I ran PBE calculations in VASP 6.6.1 on 10 crystals of three elements, and the table below collects their volume per atom and net spin moment per atom. I took the mean atomic mass from the formula, not from the calculations.

```
crystal    structure  volume per atom (Å³)  net moment per atom (μB)  mean atomic mass (u)
Hf4CoP        P4/mcc                  17.9                       0.0                 134.0
Gd3SnC         Pm-3m                  24.2                       4.3                 120.5
CrNiAg4       P6_222                  16.9                       0.7                  90.4
Al5Co2Ir3       C2/m                  13.0                       0.0                  82.9
La3Re2O10       C2/m                  13.7                       0.1                  63.3
TiNiAs          Pnma                  13.9                       0.0                  60.5
CoNi2Cu        F-43m                  11.2                       0.7                  60.0
Sr3Co4Si4      I-43m                  18.0                       0.0                  55.5
Fe9Rh3B4          Pm                  10.4                       1.3                  53.4
Co3GeB        I4/mcm                  10.8                       0.0                  52.0
```

I find the largest volume per atom for Gd3SnC (24.2 Å³) and the smallest for Fe9Rh3B4 (10.4 Å³). As a rule, the mean atomic mass is higher where the volume per atom is larger, with some exceptions. Compare Sr3Co4Si4 with Al5Co2Ir3: Sr3Co4Si4 has the larger volume per atom (18.0 Å³ versus 13.0 Å³), but a mean atomic mass (55.5 u) that is lower than that of Al5Co2Ir3 (82.9 u). The volume per atom hardly differs between Hf4CoP (17.9 Å³) and Sr3Co4Si4 (18.0 Å³), while the mean atomic mass does, at 134.0 u against 55.5 u.